## Sheets that contain iodine: minimum direct gap, electron affinity and layer spacing

I calculated the minimum direct gap, electron affinity and layer spacing of 10 sheets that contain iodine with r2SCAN+D3(BJ), using GPAW 26.7.0, and the values are collected in the table below.

```
crystal,form,minimum direct gap (eV),electron affinity (eV),layer spacing (Å)
Mg3ICl5,2 layers,5.69,1.83,6.35
MgI2,2 layers,4.72,2.44,6.94
ZnI2,3 layers,3.07,3.20,6.29
PbI2,"parallel, I over I",3.04,3.70,7.93
CdI2,2 layers,2.99,3.81,6.97
SbI3,2 layers,2.41,3.88,6.98
CuI,"turned 180°, I over I",2.32,2.62,7.86
HgI2,5 layers,1.67,4.62,6.32
SnPbI6,2 layers,1.12,5.33,6.73
LiAuI4,2 layers,0.94,5.52,6.52
```

Of all the crystals here, LiAuI4 has the largest electron affinity, 5.52 eV, and Mg3ICl5 the smallest electron affinity, 1.83 eV. There is a loose tendency for crystals with a larger electron affinity to have a smaller minimum direct gap. I'd point out PbI2 and CuI as a counterexample. PbI2 has an electron affinity of 3.70 eV and CuI one of 2.62 eV, while their minimum direct gaps are 3.04 eV and 2.32 eV, so the minimum direct gap of PbI2 is larger.